**Table of Fermi velocity, maximum atomic spin moment and lattice parameter a for crystals of the CsCl type**

The table lists the Fermi velocity, maximum atomic spin moment and lattice parameter a of 13 crystals of the CsCl type, calculated with LDA in VASP.

```
crystal  mean Fermi velocity (×10⁵ m/s)  max. spin moment of an atom (μB)   a (Å)
GdSc                              3.131                             6.820  3.7067
GdAu                              4.205                             6.755  3.5463
MnAg                              3.984                             3.619  3.1026
MnNi                              2.873                             3.208  2.8276
FePd                              2.711                             2.878  2.9644
FePt                              2.931                             2.805  2.9839
FeNi                              2.405                             2.499  2.7682
CoPd                              2.363                             1.819  2.9209
MnAl                              2.766                             1.684  2.8834
TmZn                              0.698                             1.224  3.4433
TmHg                              0.741                             1.221  3.6141
CeTe                              1.013                             0.964  3.7560
VFe                               2.586                             0.664  2.8089
```

GdSc has the largest maximum atomic spin moment in the table, 6.820 μB, and VFe the smallest, 0.664 μB. On the whole, the maximum atomic spin moment is larger where the Fermi velocity is higher. Against this tendency, VFe has a higher Fermi velocity than TmZn (2.586 ×10⁵ m/s against 0.698 ×10⁵ m/s) and still a smaller maximum atomic spin moment (0.664 μB against 1.224 μB). The series FeNi 2.499 μB, FePd 2.878 μB, FePt 2.805 μB replaces one element by the next in its group, yet the maximum atomic spin moment rises at some steps and falls at others.